Calculated effective electron mass and band gap for crystals that contain germanium

We calculated effective electron mass and band gap for 8 crystals that contain germanium with PBE, using GPAW. The table gives the results. The crystal structures were relaxed beforehand with PBEsol. Mean atomic masses are taken from the formulas, not from the calculations.

```
crystal,structure,electron mass (mₑ),band gap (eV),mean atomic mass (u)
Si2GeO6,C222,0.538,4.7,25
GeO2,P3_121,0.414,3.4,35
SiGeO4,I-4m2,0.391,3.4,27
HfSi2GeO8,I-4m2,0.380,1.6,36
SiGe3O8,Immm,0.282,2.3,31
ZnAl2GeN4,Pm,0.237,1.6,31
MgCdGeSnO6,R3,0.234,2.0,42
Ge2SnN4,R3m,0.146,1.0,46
```

Si2GeO6 has the largest band gap in the table, 4.7 eV. The smallest band gap, 1.0 eV, belongs to Ge2SnN4. A larger band gap generally goes with a larger effective electron mass in this set. Against this tendency, MgCdGeSnO6 has a larger band gap than HfSi2GeO8 (2.0 eV against 1.6 eV) and still a smaller effective electron mass (0.234 mₑ against 0.380 mₑ).

PBE usually gives band gaps smaller than those measured. The calculations do not establish that these crystals can all be made. Some have never existed outside of paper.